## Distance to the site's neighbours and change in volume per atom for bismuth-doped crystals, as calculated

We list below the distance to the site's neighbours and change in volume per atom of 13 bismuth-doped crystals. None of these numbers is measured: all come from SevenNet-l3i5 calculations run in SevenNet 0.13.0.

```
crystal	crystal structure	defect	mean distance to neighbours (Å)	change in volume (%)
SiC	P6_3mc	Bi-doped, cell of 48 atoms	2.1833	2.98
Al2GaIn3As6	P3m1	Bi-doped, cell of 36 atoms	2.8103	0.99
LaAlO3	R-3c	Bi-doped, cell of 40 atoms	2.2595	6.99
CaTiGeO5	C2/c	Bi-doped, cell of 32 atoms	2.1347	2.24
MgO	rock salt	Bi-doped, cell of 32 atoms	2.3797	8.22
W2B	I4/mcm	Bi-doped, cell of 24 atoms	2.8758	2.48
Cu3SbS4	I-42m	Bi-doped, cell of 32 atoms	2.6145	0.93
Pb4TeSe3	Pm-3m	Bi-doped, cell of 32 atoms	3.1084	0.78
SnSiO4	I-4	Bi-doped, cell of 30 atoms	2.1301	7.26
CdHgTeSe	R3m	Bi-doped, cell of 28 atoms	2.8920	1.68
KLuS2	C2/m	Bi-doped, −1.5% biaxial strain in the (10-10) plane, cell of 36 atoms	2.9783	1.84
BaTe	rock salt	Bi-doped, cell of 32 atoms	3.5733	0.82
MgTe	wurtzite	Bi-doped, −0.5% biaxial strain in the (0001) plane, cell of 36 atoms	2.8637	0.48
```

The distance to the site's neighbours ranges from 2.1301 Å for Bi-doped SnSiO4 up to 3.5733 Å for Bi-doped BaTe. If we compare two crystals, the one with the larger distance to the site's neighbours will in most cases have the smaller change in volume per atom. Bi-doped MgO and Bi-doped CaTiGeO5 go against the tendency. Although the distance to the site's neighbours of Bi-doped MgO is larger (2.3797 Å versus 2.1347 Å), its change in volume per atom is larger than that of Bi-doped CaTiGeO5 (8.22 % versus 2.24 %).